A table of mean nearest-neighbour distance, density and minimum direct gap for crystals of two elements

Here we look at 8 crystals of two elements. For each one, the table gives the mean nearest-neighbour distance, density and minimum direct gap, calculated with PBEsol using GPAW.

```
crystal,mean nearest-neighbour distance (Å),density (g/cm³),minimum direct gap (eV)
AlN (rock salt),2.0274,4.08,5.5
AgP2 (P2_1/c),2.2854,5.13,0.6
CuBr (wurtzite),2.4244,5.39,0.4
SiSn (R-3m),2.4702,4.55,0.4
NaBr (rock salt),2.9639,3.28,4.1
Na2Te3 (Cmce),3.0831,4.71,0.6
CaTe (P6_3/mmc),3.0861,3.61,2.3
Ca3Bi2 (P-3m1),3.2062,5.28,0.4
```

Comparing any two crystals in the table, the one with the higher density will usually have the smaller minimum direct gap. This is a general pattern rather than a rule without exceptions. AgP2 does not follow this pattern. Its density of 5.13 g/cm³ is higher than the 4.55 g/cm³ of SiSn, yet its minimum direct gap, 0.6 eV, is larger than that of SiSn (0.4 eV).